Calculated density of states near the Fermi level and work function of films with (010) faces that contain silicon

Each of the 13 films with (010) faces that contain silicon in the table was calculated with WC using GPAW, and the columns give their density of states near the Fermi level and work function. The atomic positions and cell shapes had already been relaxed with PBE before the present calculations.

```
crystal          crystal structure                    film  DOS within 0.2 eV of the Fermi level (states/eV per atom)  work function (eV)
WSiGe(010)                    Cmcm                  16.1 Å                                                      0.475                4.38
TiSi(010)                     Cmmm                   8.4 Å                                                      0.876                3.62
PtSi(010)                     Pnma                   7.3 Å                                                      0.398                4.93
ZrSi(010)                     Cmcm                  19.9 Å                                                      0.582                3.27
Zr2AlSi(010)                     –  8 Å, Al at the surface                                                      0.839                4.01
W2MoSi4Ge2(010)               Imm2                  19.6 Å                                                      0.398                4.90
ZrHfSi2(010)                P2_1/m                   7.6 Å                                                      0.474                3.64
CoCuSiGe(010)               Pmn2_1                  11.3 Å                                                      0.615                4.76
W2MoSi5Ge(010)                  Cm                   9.2 Å                                                      0.563                4.42
Ni2SiGe(010)                Pmn2_1                  10.7 Å                                                      0.451                4.73
HfVSi4(010)                   Amm2                   3.6 Å                                                      1.270                4.56
TiNbSiGe(010)                   Cm                   3.6 Å                                                      0.902                4.03
Zr2SiC(010)                      –   8 Å, C at the surface                                                      0.381                2.96
```

Between the density of states near the Fermi level and the work function there is no clear relation in this table. The largest work function in the table belongs to PtSi(010) (4.93 eV), the smallest to Zr2SiC(010) (2.96 eV).